# Calculated volume per atom and formation energy of crystals that contain antimony

Using WC in GPAW, I worked out the volume per atom and formation energy for 9 crystals that contain antimony, and these calculated values make up the table below. It should be said that the mean atomic mass is taken from the formula and is not an output of the calculations.

```
crystal              volume per atom (Å³)  formation energy (eV/atom)  mean atomic mass (u)
SrCa2SbN (P4/mmm)                  23.995                       -1.09                 60.71
LiCdSb (P6_3mc)                    23.471                       -0.35                 80.37
In3SbAs2 (P3m1)                    30.100                       -0.14                102.68
In4Sb2AsP (I-4)                    30.291                       -0.13                101.09
FeNiSb (P-62m)                     14.579                        0.10                 78.77
Al3SbAs2 (P3m1)                    24.904                       -0.32                 58.76
Al3GaSb2As2 (P-4m2)                25.772                       -0.27                 68.00
BSbO4 (I-4)                        13.236                       -1.66                 32.76
GaIn2Sb3 (P3m1)                    32.362                       -0.08                110.77
```

On the whole, crystals with a higher formation energy also have a higher mean atomic mass, although the pattern is not perfect. One exception concerns FeNiSb and In3SbAs2. The formation energy is higher for FeNiSb (0.10 eV/atom) than for In3SbAs2 (-0.14 eV/atom), while the mean atomic mass of FeNiSb, at 78.77 u, is lower than that of In3SbAs2, at 102.68 u. The 3 crystals that contain indium have a mean formation energy of -0.12 eV/atom, whereas the others have a mean of -0.60 eV/atom. FeNiSb comes out with the highest formation energy in the table, 0.10 eV/atom, whilst BSbO4 has the lowest formation energy, -1.66 eV/atom.